Here are the density of states near the Fermi level and change in volume per atom of 14 molybdenum-doped crystals. None of these values is taken from experiment: each comes from my own HSE06 calculation in the unnamed code.

```
crystal    crystal structure                      defect  DOS within 0.4 eV of the Fermi level (states/eV per atom)  change in volume (%)
CoSi2               fluorite  Mo-doped, cell of 24 atoms                                                      0.179                 2.678
TaCr2            cubic Laves  Mo-doped, cell of 24 atoms                                                      0.611                 1.599
Nb4Al3                P6/mmm  Mo-doped, cell of 28 atoms                                                      0.618                −0.800
CrRh3             Cu3Au type  Mo-doped, cell of 32 atoms                                                      0.738                −0.026
Cr23C6                 Fm-3m  Mo-doped, cell of 29 atoms                                                      0.487                 1.891
TiPt3             Cu3Au type  Mo-doped, cell of 32 atoms                                                      0.295                 0.373
RuO2                P4_2/mnm  Mo-doped, cell of 24 atoms                                                      0.256                 1.383
Ti2N                I4_1/amd  Mo-doped, cell of 30 atoms                                                      0.330                −0.243
TaN                  WC type  Mo-doped, cell of 36 atoms                                                      0.065                −0.464
TaAl3                 I4/mmm  Mo-doped, cell of 36 atoms                                                      0.133                −0.666
TiCr2            cubic Laves  Mo-doped, cell of 24 atoms                                                      0.413                 1.725
Ti3In3Ir2              P-62m  Mo-doped, cell of 24 atoms                                                      0.265                −0.448
TiRu               CsCl type  Mo-doped, cell of 32 atoms                                                      0.236                −0.090
VB2                   P6/mmm  Mo-doped, cell of 24 atoms                                                      0.270                 1.789
```

Among these crystals, the density of states near the Fermi level of Mo-doped CrRh3 is highest, at 0.738 states/eV per atom, while that of Mo-doped TaN is lowest, at 0.065 states/eV per atom. No clear tendency links the change in volume per atom to the density of states near the Fermi level among these crystals. Nearly the same density of states near the Fermi level does not mean the same change in volume per atom here: Mo-doped Ti3In3Ir2 has 0.265 states/eV per atom and −0.448 %, Mo-doped VB2 has 0.270 states/eV per atom and 1.789 %.